**Band gaps for a set of crystals that contain indium**

We calculated the band gaps of 11 crystals that contain indium with HSE06, using VASP. The results are given in the table. We took the structures from earlier relaxations with r2SCAN. Mean atomic masses are taken from the formulas, not from the calculations.

| crystal | structure | mean atomic mass (u) | band gap (eV) |
|---|---|---|---|
| AlGa4In3Sb8 | Pm | 101.5 | 0.2 |
| Ga4InSb5 | R3m | 100.3 | 0.5 |
| InAgSe2 | Amm2 | 95.2 | 0.0 |
| In2O | Pn-3m | 81.9 | 0.0 |
| Ga2InSbAsP | Pmn2_1 | 80.3 | 0.6 |
| AlIn2As3 | P3m1 | 80.2 | 1.0 |
| In3P2N | P3m1 | 70.1 | 0.0 |
| Ga2InAgS4 | I4/m | 61.3 | 0.9 |
| Cs2InAgF6 | Fm-3m | 60.2 | 4.1 |
| AlInP2 | P-4m2 | 50.9 | 2.3 |
| Sc6Al3Ga2InN12 | P-1 | 32.2 | 2.4 |

Although Ga2InAgS4 and Cs2InAgF6 have similar mean atomic masses, 61.3 u and 60.2 u, their band gaps of 0.9 eV and 4.1 eV are clearly different. Where the mean atomic mass is higher, the band gap is usually smaller. Ga4InSb5 and In3P2N go against this tendency. The mean atomic mass of Ga4InSb5 is higher (100.3 u against 70.1 u), yet its band gap is larger (0.5 eV against 0.0 eV). Some of these crystals exist only on paper. The calculations do not show whether all of them can be made.